The following table presents the gap between filled and empty levels and substitution energy of 10 scandium-doped crystals, as calculated with PBE using VASP.

```
crystal      crystal structure                             defect  gap between filled and empty levels (eV)  substitution energy (eV)
Al2GaInN4                  R3m         Sc-doped, cell of 32 atoms                                      1.57                      −3.8
InAlN2                    P3m1         Sc-doped, cell of 36 atoms                                      1.22                      −3.6
TiMn2SnO6                   R3         Sc-doped, cell of 40 atoms                                      0.00                      −0.4
GaAl3N4                 Pmc2_1         Sc-doped, cell of 32 atoms                                      3.33                       0.1
Zr4Pd3PtSi4                 Pm         Sc-doped, cell of 24 atoms                                      0.00                       0.1
ZrHf2Se4S2                   –  Sc-doped, sheet, cell of 27 atoms                                      0.00                       0.3
Y2O3                      Ia-3         Sc-doped, cell of 40 atoms                                      4.08                       0.3
LaLuO3                    P3m1         Sc-doped, cell of 30 atoms                                      3.97                       0.6
YAlO3                     Imma         Sc-doped, cell of 40 atoms                                      4.05                       0.8
HfSiO4                    Cmmm         Sc-doped, cell of 24 atoms                                      0.00                       1.9
```

Within this table, the substitution energy and the gap between filled and empty levels show no clear relation to each other. Energies are given for neutral defects, with the pure elements serving as the reference for atoms added or removed.